Table of formation energy, density of states near the Fermi level and volume per atom for crystals that contain molybdenum

This table holds calculated formation energy, density of states near the Fermi level and volume per atom for 16 crystals that contain molybdenum, obtained with PBE in CP2K.

```
crystal,structure,formation energy (eV/atom),DOS within 0.2 eV of the Fermi level (states/eV per atom),volume per atom (Å³)
Ti2RuMo,P2/m,-0.272,1.077,15.4
NbMoO5,Amm2,-2.218,0.302,13.8
La2VMoN4,P-6m2,-0.778,0.394,12.7
TaWMo2P4,P-6m2,-0.084,0.817,18.3
CoMoSi4,R-3m,-0.185,0.423,14.3
Cr3Mo3Si2,R32,-0.253,0.660,13.2
Co2AgMo,P4/mmm,0.512,1.335,13.4
HfTi2MoSi4,Pmmm,-0.382,0.594,15.3
Nb3Mo2C2N3,Amm2,-0.741,0.170,10.8
HfVMo2,P2/m,0.019,1.126,16.4
TiCo6Mo,P4/mmm,-0.118,0.936,11.4
Pt2Ir2WMo3,Pmm2,-0.330,0.536,15.2
Al3CuIrMo3,P3m1,-0.093,0.535,15.9
HfTi2MoC4,P2/m,-0.725,0.381,10.7
ZrTi2MoSi4,Pm,-0.646,0.556,15.4
Ta2MoSi5Ge,Cm,-0.362,0.239,14.6
```

On the whole, the density of states near the Fermi level rose with the formation energy, though not in every case. One exception was CoMoSi4: its formation energy was higher than that of HfTi2MoSi4 (-0.185 eV/atom against -0.382 eV/atom), yet its density of states near the Fermi level was lower (0.423 states/eV per atom against 0.594 states/eV per atom).

Co2AgMo had the highest formation energy, 0.512 eV/atom, and NbMoO5 the lowest, -2.218 eV/atom. For the crystals that contain cobalt, 3 in all, the mean formation energy came to 0.070 eV/atom. The others averaged -0.528 eV/atom.